For this exercise, the work function and density of states near the Fermi level of 6 films that contain nickel were calculated with r2SCAN+rVV10, using VASP 6.6.1, and collected in the table below. Before these calculations, the crystal structures had been relaxed with r2SCAN.

| crystal | crystal structure | film | work function (eV) | DOS within 0.2 eV of the Fermi level (states/eV per atom) |
|---|---|---|---|---|
| NiB(001) | Cmcm | 10.4 Å | 5.3 | 0.27 |
| NiSi2P3(100) | Imm2 | 5.2 Å | 5.2 | 0.38 |
| NiSi(010) | Pmmn | 11.4 Å | 5.1 | 0.34 |
| NiIrSi2(100) | Pmn2_1 | 6.9 Å | 5.0 | 0.49 |
| AlNi(100) | C2/m | 21.4 Å | 4.6 | 0.54 |
| TiNiGe2(100) | Pmn2_1 | 7.7 Å | 4.5 | 0.56 |

Crystals with a larger work function mostly had a lower density of states near the Fermi level, though the tendency was not strict. This did not hold for NiSi2P3(100) and NiSi(010). Although the work function was larger for NiSi2P3(100) (5.2 eV) than for NiSi(010) (5.1 eV), the density of states near the Fermi level of NiSi2P3(100) (0.38 states/eV per atom) was higher than that of NiSi(010) (0.34 states/eV per atom). The highest density of states near the Fermi level in the table belonged to TiNiGe2(100), at 0.56 states/eV per atom, while NiB(001) had the lowest density of states near the Fermi level, at 0.27 states/eV per atom.